The table below lists 12 crystals of space group P2_1/m. For each crystal it gives the formation energy and mean nearest-neighbour distance. All values were calculated with LDA in CP2K.

\begin{tabular}{lrr}
\hline
crystal & formation energy (eV/atom) & mean nearest-neighbour distance (Å) \\
\hline
Ga6Se7 & -0.434 & 2.5240 \\
Ni2SiGe & -0.423 & 2.2619 \\
Al4CoNi3Si4 & -0.464 & 2.2999 \\
Sn3P2N2 & 0.189 & 2.1564 \\
Ge3P2N2 & 0.033 & 1.9706 \\
GeSnO4 & -1.790 & 1.9032 \\
Ga4O3 & -1.235 & 2.0424 \\
ScSbTe2Se & -0.822 & 2.7507 \\
Si3P2N2 & -0.548 & 1.8770 \\
ZnSCl & -0.863 & 2.3529 \\
Ag3SiP7 & -0.079 & 2.2588 \\
Al4O3 & -2.072 & 1.9101 \\
\hline
\end{tabular}

Let us start with the mean nearest-neighbour distance. ScSbTe2Se has the largest mean nearest-neighbour distance in the table, at 2.7507 Å. Si3P2N2 has the smallest, at 1.8770 Å. Next, compare the mean nearest-neighbour distance with the formation energy. In this table, the two show no clear relation.

Follow the mean nearest-neighbour distance along Si3P2N2 1.8770 Å, Ge3P2N2 1.9706 Å, Sn3P2N2 2.1564 Å. It increases each time the changing element moves one row down its group. A similar mean nearest-neighbour distance does not mean a similar formation energy. GeSnO4 has 1.9032 Å and Si3P2N2 has 1.8770 Å. Yet their formation energy values are -1.790 eV/atom and -0.548 eV/atom.